**Crystals that contain magnesium: formation energy and mean nearest-neighbour distance**

The table lists the formation energy and mean nearest-neighbour distance of 10 crystals that contain magnesium, which we calculate with SevenNet-0 in SevenNet.

```
crystal             formation energy (eV/atom)  mean nearest-neighbour distance (Å)
MgAu3 (Cu3Au type)                     −0.4042                               2.9325
MgSnPb3Te2Se3 (Cm)                     −0.5795                               2.9083
Mg3HgS4 (Cm)                           −1.0782                               2.4819
MgHgO2 (R-3m)                          −1.5143                               2.0460
MgCuO2 (R-3m)                          −1.5153                               2.1244
MgCd2O3 (Cm)                           −1.5481                               2.0910
MgZn2O3 (Imm2)                         −1.8612                               1.9953
MgSO4 (Cmcm)                           −1.9726                               1.5742
MgSnO3 (C2/m)                          −2.0648                               1.9845
Mg3Zr2O7 (Cmc2_1)                      −2.9546                               2.0411
```

Of all entries, MgAu3 has the highest formation energy, at −0.4042 eV/atom, and Mg3Zr2O7 has the lowest, at −2.9546 eV/atom. A larger mean nearest-neighbour distance tends to go with a higher formation energy in this set.

One exception involves Mg3Zr2O7 and MgSO4. The mean nearest-neighbour distance of Mg3Zr2O7 is larger (2.0411 Å against 1.5742 Å), but its formation energy is lower (−2.9546 eV/atom against −1.9726 eV/atom). Splitting the table, we find a mean formation energy of −1.9187 eV/atom for the 7 crystals that contain oxygen and of −0.6873 eV/atom for all others. The mean nearest-neighbour distance barely separates MgHgO2 (2.0460 Å) from Mg3Zr2O7 (2.0411 Å), yet their formation energy differs clearly, at −1.5143 eV/atom and −2.9546 eV/atom.